## Calculated band gap and electron affinity of films with (100) faces

Using the unnamed code at the r2SCAN+D3(BJ) level, we obtain the band gap and electron affinity of 6 films with (100) faces, listed in the table. A relaxation with r2SCAN precedes these calculations and fixes the structures.

| crystal | crystal structure | film | band gap (eV) | electron affinity (eV) |
|---|---|---|---|---|
| Sr2GaSbO6(100) | I4/m | 11.0 Å | 1.59 | 4.660 |
| In5Sb2P3(100) | Imm2 | 6.5 Å | 0.78 | 4.408 |
| SrBiIO2(100) | Cmcm | 11.7 Å | 2.04 | 4.201 |
| Cd3SeS2(100) | Imm2 | 8.4 Å | 1.99 | 4.181 |
| SrBiClO2(100) | Cmcm | 11.4 Å | 2.08 | 4.064 |
| BaLi2GeS4(100) | I-42m | 16.7 Å | 2.53 | 3.829 |

The electron affinity spans from 3.829 eV for BaLi2GeS4(100) to 4.660 eV for Sr2GaSbO6(100). Crystals with a larger electron affinity mostly have a smaller band gap. A comparison of Sr2GaSbO6(100) and In5Sb2P3(100) runs against this tendency. Sr2GaSbO6(100) has the larger electron affinity of the two (4.660 eV against 4.408 eV), while its band gap (1.59 eV) is larger than that of In5Sb2P3(100) (0.78 eV).